The table lists the surface energy and band gap of 13 films with (11-20) faces, calculated with PBEsol in VASP.

\begin{tabular}{lrrrr}
\hline
crystal & crystal structure & film & surface energy (J/m²) & band gap (eV) \\
\hline
SrSi2(11-20) & R-3m & 3.9 Å & 0.8 & 0.0 \\
Li2Pt(11-20) & P6/mmm & 8.3 Å & 1.0 & 0.0 \\
NbMoN2(11-20) & P-6m2 & 8.8 Å & 1.9 & 0.0 \\
Cd4Te2SeS(11-20) & R3m & 11.0 Å & 0.3 & 1.2 \\
HfNbCN(11-20) & R3m & 7.9 Å & 3.2 & 0.0 \\
GaInAs2(11-20) & P3m1 & 6.2 Å & 0.5 & 0.8 \\
NaCrSe2(11-20) & R-3m & 3.7 Å & 0.5 & 0.0 \\
GeSnTe2(11-20) & R3m & 4.3 Å & 0.3 & 0.5 \\
ZrHfC2(11-20) & R-3m & 8.2 Å & 3.7 & 0.0 \\
KHgSb(11-20) & P6\_3/mmc & 4.8 Å & 0.4 & 1.0 \\
Li4AlCu2Ag(11-20) & R-3m & 6.4 Å & 0.9 & 0.0 \\
RuRe(11-20) & R-3m & 9.5 Å & 3.3 & 0.0 \\
CaLiAlF6(11-20) & P312 & 5.0 Å & 0.7 & 6.2 \\
\hline
\end{tabular}

The table shows surface energy and band gap moving in opposite directions: where the surface energy is higher, the band gap is mostly smaller. The tendency does not hold for CaLiAlF6(11-20) and GeSnTe2(11-20). Although CaLiAlF6(11-20) has a higher surface energy (0.7 J/m², against 0.3 J/m² for GeSnTe2(11-20)), its band gap of 6.2 eV is larger than the 0.5 eV of GeSnTe2(11-20).